# Films with (010) faces: surface energy, minimum direct gap and electron affinity

This entry collects calculated values of the surface energy, minimum direct gap and electron affinity for 8 films with (010) faces. All calculations were carried out in the unnamed plane-wave code at the r2SCAN level.

| crystal | crystal structure | film | surface energy (J/m²) | minimum direct gap (eV) | electron affinity (eV) |
|---|---|---|---|---|---|
| MgZn2O3(010) | Imm2 | 9.8 Å | 1.17 | 2.29 | 4.019 |
| ZrO2(010) | P2_1/c | 5.2 Å | 2.53 | 2.66 | 1.309 |
| Al2In2PN3(010) | Cm | 7.0 Å | 1.06 | 1.41 | 4.180 |
| Ga4CdBi4S(010) | R3m | 6.6 Å | 0.38 | 0.70 | 4.133 |
| Ga3Sb2P(010) | Imm2 | 18.7 Å | 0.56 | 0.65 | 4.201 |
| GaIn3P4(010) | Cm | 6.1 Å | 0.78 | 1.08 | 4.595 |
| Al2GaIn3N6(010) | Cm | 5.0 Å | 1.79 | 0.86 | 4.306 |
| HgP4(010) | P2_1/c | 13.0 Å | 0.73 | 0.66 | 4.403 |

Among the crystals listed, ZrO2(010) has the highest surface energy, at 2.53 J/m², and Ga4CdBi4S(010) the lowest, at 0.38 J/m². Crystals with a larger minimum direct gap tend, on the whole, to have a higher surface energy as well. The tendency does not hold for Al2In2PN3(010) and Al2GaIn3N6(010). With a minimum direct gap of 1.41 eV, Al2In2PN3(010) exceeds Al2GaIn3N6(010) (0.86 eV) in this respect, but its surface energy of 1.06 J/m² is lower than that of Al2GaIn3N6(010), which is 1.79 J/m².